Calculated distance to the site's neighbours and change in volume per atom for point defects in crystals that contain chlorine

We calculated distance to the site's neighbours and change in volume per atom for 7 point defects in crystals that contain chlorine. All values come from r2SCAN+rVV10 calculations carried out in VASP.

| crystal | crystal structure | defect | mean distance to neighbours (Å) | change in volume (%) |
|---|---|---|---|---|
| CrCl3 | R-3 | Cd-doped, cell of 32 atoms | 2.5845 | 2.06 |
| ReNCl4 | I4 | S-doped, cell of 24 atoms | 2.0657 | 5.49 |
| ZrCl3 | P6_3/mcm | 25% Hf, +1.6% biaxial strain in the (0001) plane | 2.5042 | -0.23 |
| SnCl2 | Pnma | 12.5% Bi | 3.1417 | 3.45 |
| NiIClO8 | R3 | N-doped, cell of 33 atoms | 1.4933 | 0.42 |
| CuCl2 | C2/m | 25% Au | 2.3829 | 5.11 |
| Al2Se2BrCl | Pmm2 | 25% Sb, −1.2% biaxial strain in the (001) plane | 2.6797 | 3.16 |

Among these crystals, S-doped ReNCl4 has the largest change in volume per atom, 5.49 %, and ZrCl3 with 25% Hf has the smallest, -0.23 %. Sorting the crystals by change in volume per atom does not bring any clear order into their distances to the site's neighbours.